## Surface energy, density of states near the Fermi level and work function of selected films that contain carbon

For 8 films that contain carbon, the surface energy, density of states near the Fermi level and work function given below were computed with VASP 6.6.1 at the PBE level.

| crystal | crystal structure | film | surface energy (J/m²) | DOS within 0.2 eV of the Fermi level (states/eV per atom) | work function (eV) |
|---|---|---|---|---|---|
| Si3C(11-20) | P3m1 | 5.1 Å | 0.91 | 0.479 | 5.148 |
| Si2C(010) | C2/m | 4.8 Å | 1.44 | 0.377 | 4.644 |
| V2BC(110) | P4/mmm | 8.4 Å | 1.46 | 0.435 | 4.561 |
| GeSn4C3(11-20) | P3m1 | 5.6 Å | 0.55 | 0.471 | 4.436 |
| ZrNb3C4(11-20) | R-3m | 4.8 Å | 3.18 | 0.609 | 3.764 |
| HfNb2VC4(11-20) | R3m | 7.9 Å | 3.04 | 0.420 | 3.716 |
| TiTaNbC3(110) | I4mm | 4.4 Å | 1.71 | 0.407 | 3.430 |
| Hf5NbC6(010) | C2/m | 14.7 Å | 3.48 | 0.291 | 3.368 |

The highest surface energy in the table, 3.48 J/m², belongs to Hf5NbC6(010), and the lowest, 0.55 J/m², to GeSn4C3(11-20). In general, the work function is smaller where the surface energy is higher, although the relation is not strict.

This tendency is not without exceptions. Although Si2C(010) has the higher surface energy (1.44 J/m² against 0.55 J/m² for GeSn4C3(11-20)), its work function of 4.644 eV is larger than that of GeSn4C3(11-20), 4.436 eV. Another deviation is found for ZrNb3C4(11-20) relative to TiTaNbC3(110). Despite a higher surface energy (3.18 J/m² versus 1.71 J/m²), ZrNb3C4(11-20) has a work function of 3.764 eV, which is larger than the 3.430 eV obtained for TiTaNbC3(110). Separating the 4 crystals that contain niobium from the rest gives mean surface energy values of 2.85 J/m² and 1.09 J/m², respectively.